Crystals with the half-Heusler structure compared by maximum zone-centre phonon frequency without LO shift, formation energy, band gap and lattice parameter a

For 8 crystals with the half-Heusler structure, the maximum zone-centre phonon frequency without LO shift, formation energy, band gap and lattice parameter a given here were calculated with r2SCAN, using GPAW 26.7.0.

```
crystal  max. phonon at Γ, no LO shift (cm⁻¹)  formation energy (eV/atom)  band gap (eV)  a (Å)
LiAgTe                                    202                     −0.6063           0.78   6.51
HfNiSn                                    228                     −0.6913           0.51   6.08
ZrCoSb                                    235                     −0.7918           1.23   6.06
NbFeSb                                    266                     −0.2671           0.75   5.93
TaFeSb                                    275                     −0.1963           1.07   5.92
VFeSb                                     280                     −0.1258           0.62   5.76
LiAlGe                                    343                     −0.3464           0.30   5.99
LiZnP                                     377                     −0.6525           1.59   5.70
```

The highest maximum zone-centre phonon frequency without LO shift in the table belongs to LiZnP (377 cm⁻¹), the lowest to LiAgTe (202 cm⁻¹). For most pairs of crystals in the table, the one with the higher maximum zone-centre phonon frequency without LO shift has the smaller lattice parameter a.

One departure from this pattern concerns LiAlGe and TaFeSb. The maximum zone-centre phonon frequency without LO shift of LiAlGe is higher (343 cm⁻¹ against 275 cm⁻¹), while its lattice parameter a is larger (5.99 Å against 5.92 Å). Of the crystals listed, 3 contain lithium. Their maximum zone-centre phonon frequency without LO shift averages 307 cm⁻¹, while the remaining crystals average 257 cm⁻¹.